Computed density of states near the Fermi level and work function of films with (100) faces

This entry collects the density of states near the Fermi level and work function of 21 films with (100) faces. All values come from LDA calculations run in SIESTA. Structural relaxation was done separately, with PBE, prior to the calculations reported here.

```
crystal        crystal structure    film  DOS within 0.2 eV of the Fermi level (states/eV per atom)  work function (eV)
Li9Al4(100)                  P-1  13.0 Å                                                       0.40                 3.4
MoP2(100)                   C2/m  14.9 Å                                                       0.34                 4.7
Rh4Ru3(100)                 C2/m   4.5 Å                                                       1.62                 4.8
Fe2CoNi(100)                Imm2   4.9 Å                                                       1.00                 4.2
ZrCuSiAs(100)             P4/nmm   5.5 Å                                                       0.65                 4.6
TiNiSi(100)                 Pnma   9.2 Å                                                       0.70                 4.7
TaAl2Ni(100)               I-4m2   7.6 Å                                                       0.84                 4.1
Ba2Sb(100)                I4/mmm  10.6 Å                                                       0.45                 0.9
HfWO4(100)                Pmn2_1   7.6 Å                                                       0.29                 3.0
WSiGe(100)                  I4mm   4.9 Å                                                       0.50                 4.8
MoSiGe(100)               Pmn2_1   6.8 Å                                                       0.39                 4.7
GaSn(100)                  I-4m2  13.9 Å                                                       0.35                 4.2
TaMoN(100)                P4/nmm   6.2 Å                                                       0.70                 3.7
TiRuO4(100)              P-42_1m   9.3 Å                                                       0.68                 6.5
IrO2(100)                 rutile   9.1 Å                                                       0.74                 6.5
TiSiGe(100)                 Fdd2   4.9 Å                                                       0.51                 4.8
NiSb2(100)                  Pnnm   7.8 Å                                                       0.60                 4.6
Mo2AsP(100)               Pmn2_1   9.9 Å                                                       0.66                 4.5
MnCoSi(100)                 Pnma   5.7 Å                                                       0.69                 3.9
Fe3Ni2Pt(100)               Cmmm   7.3 Å                                                       1.12                 4.6
WMoN2(100)                  Imm2   4.3 Å                                                       0.68                 4.3
```

The density of states near the Fermi level ranges from 0.29 states/eV per atom for HfWO4(100) to 1.62 states/eV per atom for Rh4Ru3(100). Across these crystals, knowing the work function says little about the density of states near the Fermi level.